Crystals that contain oxygen, with calculated density, maximum zone-centre phonon frequency without LO shift and formation energy

The table below gives density, maximum zone-centre phonon frequency without LO shift and formation energy for 11 crystals that contain oxygen, calculated with MACE-MPA-0 using MACE. Keep in mind that the mean atomic mass is fixed by the formula alone and is not a calculated result.

```
crystal     structure  density (g/cm³)  max. phonon at Γ, no LO shift (cm⁻¹)  formation energy (eV/atom)  mean atomic mass (u)
CaSc2Si2O8      P-3c1             2.68                                  1058                     -3.2785                    24
Li4SiO4          Cmcm             2.33                                   871                     -2.4723                    13
SiGeSn2O8         I-4             6.20                                   822                     -1.9408                    39
YTaO4            Pbcn             7.06                                   813                     -3.2626                    56
Ba2SrZr3O9      P-3m1             5.68                                   762                     -3.3697                    52
Sr2HfPbO6        Amm2             7.25                                   699                     -2.6435                    66
Zr2HfNbO8        Pmm2             7.06                                   646                     -3.2878                    48
BaHfBi2O6         R32             8.02                                   644                     -2.0917                    83
CaLa2HfO6      P2_1/c             6.70                                   640                     -3.5896                    59
HfIn2CdO6       P-6m2             7.06                                   606                     -1.9513                    62
Rb3K3Ag2O2       Pmmm             3.14                                   226                     -0.6038                    62
```

The maximum zone-centre phonon frequency without LO shift ranges from 226 cm⁻¹ for Rb3K3Ag2O2 to 1058 cm⁻¹ for CaSc2Si2O8. The maximum zone-centre phonon frequency without LO shift and the mean atomic mass mostly move in opposite directions: a higher maximum zone-centre phonon frequency without LO shift usually comes with a lower mean atomic mass. Sr2HfPbO6 and CaLa2HfO6 are an example where the tendency fails: the maximum zone-centre phonon frequency without LO shift of Sr2HfPbO6 is higher (699 cm⁻¹ against 640 cm⁻¹), and still its mean atomic mass, 66 u, is higher than the 59 u found for CaLa2HfO6.